**Antimony-doped crystals that contain silicon: maximum gap near the Fermi level, substitution energy and change in volume per atom**

For 7 antimony-doped crystals that contain silicon, the maximum gap near the Fermi level, substitution energy and change in volume per atom were calculated with PBEsol in VASP and are given in the table.

```
crystal,crystal structure,defect,max. gap near the Fermi level (eV),substitution energy (eV),change in volume (%)
Si2Ge3SnN8,R3m,"Sb-doped, cell of 28 atoms",1.9,4.806,4.8
Si9Ge,I-4,"Sb-doped, cell of 30 atoms",0.4,0.926,1.6
Si3Ge3N8,C2,"Sb-doped, cell of 28 atoms",1.6,3.395,3.6
Si,diamond,"Sb-doped, cell of 54 atoms",0.5,0.901,0.8
SiGeSnN4,Pm,"Sb-doped, cell of 28 atoms",1.1,1.672,5.8
SiGe2SnO8,Imm2,"Sb-doped, cell of 36 atoms",1.1,2.273,3.6
SiGe3,R3m,"Sb-doped, cell of 28 atoms",0.2,0.897,1.8
```

Where the maximum gap near the Fermi level is larger, the change in volume per atom is usually larger too. This does not hold for Sb-doped Si and Sb-doped SiGe3. The maximum gap near the Fermi level of Sb-doped Si is larger, 0.5 eV against 0.2 eV, while its change in volume per atom is smaller, 0.8 % against 1.8 %. The defects are neutral, and their energies refer to atoms exchanged with the pure elements.